The table lists the electron affinity, minimum direct gap and ionisation energy of 9 sheets that contain selenium, all calculated with HSE06 in VASP. The geometries are those obtained by relaxing each crystal with r2SCAN+D3(BJ).

| crystal | form | electron affinity (eV) | minimum direct gap (eV) | ionisation energy (eV) |
|---|---|---|---|---|
| Sb2Se3 | 2 layers | 4.84 | 0.7 | 5.49 |
| Sb6Te7Se2 | 2 layers | 4.35 | 0.8 | 5.10 |
| Sb2TeSe2 | turned 180°, Se over Te | 4.61 | 1.0 | 5.53 |
| ZrSn3Se8 | 2 layers | 5.66 | 1.0 | 6.61 |
| TiSn3SeS7 | 2 layers | 5.74 | 1.3 | 7.05 |
| MoTeSe | 2 layers | 3.74 | 1.7 | 5.32 |
| WMoTeSe3 | 2 layers | 3.52 | 1.7 | 4.96 |
| ZrHf2Se4S2 | 2 layers | 4.85 | 2.1 | 6.25 |
| GaSe | turned 180°, Se over a hollow | 3.46 | 2.5 | 5.91 |

In general, the ionisation energy is higher where the electron affinity is larger, though not in every case. Compare Sb6Te7Se2 with GaSe: a larger electron affinity for Sb6Te7Se2 (4.35 eV against 3.46 eV) comes with a lower ionisation energy (5.10 eV against 5.91 eV). For the electron affinity, the mean is 4.05 eV over the 4 crystals that contain tellurium and 4.91 eV over all others. The electron affinity ranges from 3.46 eV for GaSe to 5.74 eV for TiSn3SeS7.